Sheets that contain tellurium: energy above the bulk and band gap

This section reports calculated values of the energy above the bulk and band gap for 20 sheets that contain tellurium. All calculations were carried out in VASP at the r2SCAN+D3(BJ) level.

<table>
<tr><th>crystal</th><th>form</th><th>energy above the bulk (J/m²)</th><th>band gap (eV)</th></tr>
<tr><td>Bi2Te2S</td><td>2 layers</td><td>0.31</td><td>0.910</td></tr>
<tr><td>GaTe</td><td>single layer</td><td>0.25</td><td>1.828</td></tr>
<tr><td>In6Te2Se3S</td><td>single layer</td><td>0.22</td><td>1.924</td></tr>
<tr><td>Sb4Te5Se</td><td>single layer</td><td>0.33</td><td>0.760</td></tr>
<tr><td>WMoTe4</td><td>4 layers</td><td>0.44</td><td>0.972</td></tr>
<tr><td>WMoTe2Se2</td><td>2 layers</td><td>0.47</td><td>0.000</td></tr>
<tr><td>TaTeS</td><td>2 layers</td><td>0.47</td><td>0.000</td></tr>
<tr><td>TaPtTe2Se2</td><td>2 layers</td><td>0.43</td><td>0.000</td></tr>
<tr><td>BiTeI</td><td>3 layers</td><td>0.27</td><td>1.019</td></tr>
<tr><td>BiSb5Te7Se2</td><td>single layer</td><td>0.30</td><td>0.829</td></tr>
<tr><td>HfTeS</td><td>single layer</td><td>0.28</td><td>0.232</td></tr>
<tr><td>TiMoTe4</td><td>2 layers</td><td>0.58</td><td>0.000</td></tr>
<tr><td>Ti2PTe2</td><td>3 layers</td><td>0.44</td><td>0.000</td></tr>
<tr><td>InSiTe3</td><td>3 layers</td><td>0.29</td><td>0.809</td></tr>
<tr><td>Cu2TeS</td><td>4 layers</td><td>0.68</td><td>0.000</td></tr>
<tr><td>Al8Te2Se3S3</td><td>2 layers</td><td>0.24</td><td>1.621</td></tr>
<tr><td>Sb2TeSeS</td><td>3 layers</td><td>0.35</td><td>0.512</td></tr>
<tr><td>InSbTe3</td><td>single layer</td><td>0.33</td><td>0.000</td></tr>
<tr><td>GaInTeSe</td><td>3 layers</td><td>0.28</td><td>1.012</td></tr>
<tr><td>HfTaTe4</td><td>single layer</td><td>0.41</td><td>0.000</td></tr>
</table>

Of all crystals listed, Cu2TeS shows the highest energy above the bulk (0.68 J/m²). At the other end of the range stands In6Te2Se3S, with 0.22 J/m². Ordering the crystals by energy above the bulk shows that the band gap mostly runs the other way. Those with a higher energy above the bulk usually have a smaller band gap.

A counterexample is provided by WMoTe4 and HfTeS. The former has the higher energy above the bulk, 0.44 J/m² as opposed to 0.28 J/m², but the larger band gap, 0.972 eV as opposed to 0.232 eV. Taken as a group, the 3 crystals that contain molybdenum have a mean energy above the bulk of 0.50 J/m², against 0.35 J/m² for the rest of the table.